Using FLEUR MaX-R8.1 with PBEsol, I obtained band gap and effective electron mass for 13 crystals that contain lithium. These are listed in the table. All structures used here had first been relaxed with PBE. Unlike the other values, the mean atomic mass follows from the formula alone.

| crystal | structure | mean atomic mass (u) | band gap (eV) | electron mass (mₑ) |
|---|---|---|---|---|
| Li2O | antifluorite | 10 | 4.8 | 0.514 |
| NaLi7O4 | P-43m | 11 | 4.3 | 0.613 |
| KLi7O4 | P-43m | 13 | 3.8 | 0.581 |
| Na4LiF5 | I4/mmm | 19 | 6.0 | 0.621 |
| LiCl | rock salt | 21 | 6.1 | 0.458 |
| NaLi6BiO6 | R-3m | 26 | 1.4 | 0.456 |
| RbLi6BiO6 | R-3m | 31 | 1.5 | 0.463 |
| Li2Se | antifluorite | 31 | 2.8 | 0.374 |
| Li2TaNbO6 | R-3 | 38 | 2.8 | 0.618 |
| LiLuO2 | R-3m | 53 | 4.1 | 0.765 |
| Na3LiI4 | P-43m | 73 | 3.7 | 0.354 |
| LiBeBi | P4/nmm | 75 | 0.3 | 0.324 |
| BaLiBi | P-62m | 118 | 0.5 | 0.097 |

I find the largest band gap for LiCl (6.1 eV) and the smallest for LiBeBi (0.3 eV). Crystals with a higher mean atomic mass mostly have a smaller band gap. An exception is LiLuO2: its mean atomic mass (53 u) is higher than that of NaLi6BiO6 (26 u), yet its band gap (4.1 eV) is larger than that of NaLi6BiO6 (1.4 eV). Another exception concerns LiCl and NaLi7O4: LiCl has the higher mean atomic mass (21 u against 11 u), yet its band gap is larger than that of NaLi7O4 (6.1 eV against 4.3 eV). For the 4 crystals that contain bismuth, the band gap averages 0.9 eV. For all other crystals in the table it averages 4.3 eV.